The table holds 12 crystals of space group R3 that contain oxygen. It lists their mean nearest-neighbour distance, formation energy and density. VASP 6.6.1 was used to compute these with HSE06. The mean atomic mass is not a calculated result. It follows from the formula.

```
crystal     mean nearest-neighbour distance (Å)  formation energy (eV/atom)  density (g/cm³)  mean atomic mass (u)
Al3GaO6                                  1.8659                      −2.883             4.68                  24.7
NaFeSb2O6                                1.9845                      −1.508             4.88                  41.8
Sc3Al3WO12                               1.8982                      −3.108             4.96                  31.1
ScAlGa2O6                                1.9224                      −2.686             5.17                  30.7
BaSrScNbO6                               2.1395                      −3.289             5.64                  45.9
Sc3Ga3WO12                               1.9255                      −2.670             5.79                  37.9
AlGa3O6                                  1.9017                      −2.266             5.89                  33.2
BaSrScSbO6                               2.1447                      −2.813             6.01                  48.8
Al2GaBiO6                                1.9345                      −2.244             7.02                  42.9
NaFeBi2O6                                2.0892                      −1.273             7.31                  59.3
HfZn2SnO6                                2.0327                      −2.167             7.55                  52.4
LiTa2AgO6                                1.9908                      −2.451             8.21                  57.3
```

Crystals with a higher density mostly have a higher mean atomic mass as well. This is a tendency, not a strict rule. Compare ScAlGa2O6 with NaFeSb2O6. The density is higher for ScAlGa2O6, at 5.17 g/cm³ against 4.88 g/cm³. The mean atomic mass of ScAlGa2O6, 30.7 u, is nevertheless lower than that of NaFeSb2O6, 41.8 u. The volume per atom of NaFeSb2O6 is 14.25 Å³. For ScAlGa2O6 it is 9.88 Å³. Density equals mean atomic mass divided by volume per atom. The larger volume outweighs the heavier atoms of NaFeSb2O6. This is why NaFeSb2O6 is less dense than ScAlGa2O6. AlGa3O6 and BaSrScNbO6 are also an exception. AlGa3O6 has the higher density, with 5.89 g/cm³ against 5.64 g/cm³. Yet its mean atomic mass is lower, with 33.2 u against 45.9 u. The atoms of BaSrScNbO6 are heavier than those of AlGa3O6. Yet BaSrScNbO6 is the less dense of the two. Its atoms take up more room, with 13.51 Å³ per atom against 9.36 Å³. Density is the mean atomic mass over the volume per atom. So the larger volume explains the result. The highest density belongs to LiTa2AgO6, with 8.21 g/cm³. The lowest belongs to Al3GaO6, with 4.68 g/cm³.